### Computed minimum direct gap and volume per atom for crystals of space group Pm that contain sulfur

For 9 crystals of space group Pm that contain sulfur, the table gives the minimum direct gap and volume per atom obtained from rev-vdW-DF2 calculations in Quantum ESPRESSO 7.5.

\begin{tabular}{lrr}
\hline
crystal & minimum direct gap (eV) & volume per atom (Å³) \\
\hline
WMoSe2S2 & 1.415 & 19.20 \\
GeSnPb2S4 & 1.042 & 24.33 \\
Mo4Te4Se3S & 0.938 & 22.69 \\
Mo2TeSe2S & 0.928 & 21.11 \\
Mo4Te7S & 0.752 & 24.65 \\
Ge3SnAsS2Cl & 0.633 & 23.59 \\
Ge2Sn2TeSeS2 & 0.563 & 25.92 \\
Ge8Te4Se3S & 0.414 & 25.78 \\
Pb8Te2Se3S3 & 0.365 & 30.02 \\
\hline
\end{tabular}

- The largest minimum direct gap in the table belongs to WMoSe2S2 (1.415 eV), the smallest to Pb8Te2Se3S3 (0.365 eV).
- Crystals with a larger minimum direct gap mostly have a smaller volume per atom.
- The tendency does not hold for GeSnPb2S4 and Mo2TeSe2S. Of the two, GeSnPb2S4 has the larger minimum direct gap (1.042 eV against 0.928 eV), while its volume per atom is larger: 24.33 Å³ against 21.11 Å³.
- Averaged over the 4 crystals that contain molybdenum, the minimum direct gap comes to 1.008 eV. For the others the mean is 0.603 eV.